This page collects the formation energy, net spin moment per atom and density of states near the Fermi level of 9 crystals that contain gold, as calculated with PBE in GPAW.

```
crystal      structure  formation energy (eV/atom)  net moment per atom (μB)  DOS within 0.2 eV of the Fermi level (states/eV per atom)
CoCuAuPt          Pmm2                      0.0141                      0.58                                                      0.902
FeAuSi2         Pmn2_1                     −0.0765                      0.24                                                      0.245
NiAu2Pd2Pt3       Fmm2                      0.0587                      0.21                                                      1.317
FeAuPd6         P4/mmm                     −0.0874                      0.61                                                      0.974
ScMnAu2O4        P-3m1                     −1.5785                      0.50                                                      0.196
MnCo2Au           Pmm2                      0.1166                      1.74                                                      0.916
K2FeAuH6        P4/mmm                     −0.0183                      0.22                                                      0.510
InCoAu2Sb         P3m1                      0.1666                      0.33                                                      0.940
CrAuSe2          P-3m1                     −0.1677                      0.77                                                      0.240
```

The density of states near the Fermi level is highest for NiAu2Pd2Pt3 and lowest for ScMnAu2O4, at 1.317 states/eV per atom and 0.196 states/eV per atom respectively. On the whole, crystals with a higher formation energy also have a higher density of states near the Fermi level, though the trend is not strict. This does not hold for CoCuAuPt and FeAuPd6. The formation energy of CoCuAuPt is higher (0.0141 eV/atom against −0.0874 eV/atom), but its density of states near the Fermi level of 0.902 states/eV per atom is lower than the 0.974 states/eV per atom of FeAuPd6.